The following table holds 8 crystals that contain cobalt together with their elastic constant C44 and Young's modulus, all calculated by me with SevenNet-l3i5 in SevenNet.

| crystal | structure | C44 (GPa) | Young's modulus (GPa) |
|---|---|---|---|
| ZnAlFe2Co4 | P4/nmm | 103 | 137 |
| TiNbCo8Mo2 | P3m1 | 51 | 195 |
| MnCoMo2Ge2 | P3m1 | 28 | 102 |
| FeCoNi6 | P4/mmm | 129 | 223 |
| Co3IrSi4 | R3 | 63 | 183 |
| Co9PdPt2 | P4/mmm | 126 | 240 |
| CoPtSi4 | P4/mmm | 40 | 99 |
| VCo2MoSi2 | P-4m2 | 47 | 132 |

In most cases, the crystal with the higher elastic constant C44 also has the higher Young's modulus. One counterexample is ZnAlFe2Co4 compared with TiNbCo8Mo2. Its elastic constant C44 is higher (103 GPa versus 51 GPa), while its Young's modulus is lower (137 GPa versus 195 GPa). The Young's modulus is highest for Co9PdPt2, with 240 GPa, and lowest for CoPtSi4, with 99 GPa.